The table lists density and lattice parameter a for 13 crystals with the zinc-blende structure, calculated with mBEEF in VASP.

| crystal | density (g/cm³) | a (Å) |
|---|---|---|
| MgSe | 3.3 | 5.937 |
| ZnTe | 5.5 | 6.158 |
| TaSn | 8.2 | 6.230 |
| TaC | 11.7 | 4.789 |
| CdSe | 5.4 | 6.166 |
| BP | 3.0 | 4.516 |
| HgSe | 7.8 | 6.186 |
| ZnSe | 5.1 | 5.727 |
| PdGe | 6.9 | 5.569 |
| TaGe | 8.8 | 5.756 |
| CdS | 4.6 | 5.911 |
| GeSn | 5.5 | 6.132 |
| GaSb | 5.4 | 6.160 |

Of all entries, TaSn has the largest lattice parameter a at 6.230 Å, while BP has the smallest at 4.516 Å. In this set, the lattice parameter a does not follow the density in any clear way.